Entries: 9 crystals that contain sulfur. Columns: electronic permittivity and Debye temperature, as calculated with PBEsol in VASP 6.6.1.

```
crystal    structure  electronic relative permittivity  elastic Debye temperature (K)
NbAg3TeS3        R3m                             6.049                          187.7
Li6SeS2       I4/mmm                             4.133                          496.3
NbAg3S4        P-43m                             5.299                          205.7
Mg3Se2S         P3m1                             4.541                          268.4
Na6SeS2       I4/mmm                             3.696                          325.3
Mg4CdS5        I-4m2                             4.468                          305.5
TeSO6            R-3                             6.326                          769.9
SrCa2S3        P-3m1                             5.110                          407.5
Ga2SiS         I-42d                            12.069                          369.0
```

TeSO6 has the highest Debye temperature (769.9 K), NbAg3TeS3 the lowest (187.7 K). In this set, the Debye temperature does not follow the electronic permittivity in any clear way.